### Log entry: ionisation energy, band gap and electron affinity of sheets that contain antimony

This entry collects 13 sheets that contain antimony. For each one I list the ionisation energy, band gap and electron affinity, calculated in GPAW at the PBE0@PBE level. Geometries: relaxed earlier with PBE+D3(BJ), then kept fixed for these calculations.

```
crystal                         form  ionisation energy (eV)  band gap (eV)  electron affinity (eV)
BiSbI6                      2 layers                    6.86            3.4                    3.48
Sb2S3                       2 layers                    6.05            2.4                    3.63
Sb2Te3                      2 layers                    5.08            1.4                    3.65
BiSbBr6                     3 layers                    7.54            3.8                    3.70
SbAsTe2S                    2 layers                    5.13            1.4                    3.76
Bi3SbTe6                single layer                    5.79            2.0                    3.83
BiSbTe2S                single layer                    5.64            1.8                    3.86
BiSb3Te4Se2             single layer                    5.47            1.6                    3.87
Bi5SbTe9                    2 layers                    5.30            1.3                    3.98
AgSbBr4                 single layer                    7.43            3.5                    3.98
BiSbTeSe2       parallel, Se over Te                    5.75            1.5                    4.29
CdSbSe3                 single layer                    6.60            2.3                    4.30
Sb2Se3       turned 180°, Se over Se                    5.63            1.2                    4.43
```

Of all rows, BiSbBr6 shows the highest ionisation energy, at 7.54 eV. The lowest ionisation energy belongs to Sb2Te3, at 5.08 eV. Where the band gap is larger, the ionisation energy is usually higher too. The rule is not strict. I note Sb2Te3 as an exception. Against Sb2Se3, it has the larger band gap (1.4 eV against 1.2 eV), while its ionisation energy is lower (5.08 eV against 5.63 eV). Averaged over the 7 crystals that contain tellurium, the ionisation energy is 5.45 eV. For the rest it is 6.68 eV.